The table lists the Debye temperature, band gap, Young's modulus and lattice parameter a of 9 crystals with the zinc-blende structure, calculated with PW91 in VASP.

\begin{tabular}{lrrrr}
\hline
crystal & elastic Debye temperature (K) & band gap (eV) & Young's modulus (GPa) & a (Å) \\
\hline
BAs & 671 & 1.2 & 284.39 & 4.819 \\
CuCl & 199 & 0.6 & 29.50 & 5.420 \\
SiGe & 446 & 0.6 & 131.92 & 5.614 \\
AlAs & 385 & 1.5 & 100.40 & 5.730 \\
GaAs & 325 & 0.1 & 99.97 & 5.747 \\
CdS & 219 & 1.0 & 46.93 & 5.930 \\
HgS & 164 & 0.0 & 41.98 & 6.005 \\
CuI & 179 & 1.1 & 39.84 & 6.077 \\
InAs & 231 & 0.0 & 63.61 & 6.186 \\
\hline
\end{tabular}

With 671 K, the Debye temperature of BAs is the highest in the table. The Debye temperature of HgS, 164 K, is the lowest. Crystals with a higher Debye temperature tend to have a higher Young's modulus as well, though not without exception. An exception can be seen in CuCl and HgS. With a Debye temperature of 199 K against 164 K, CuCl has the higher Debye temperature, and still its Young's modulus is lower: 29.50 GPa against 41.98 GPa for HgS.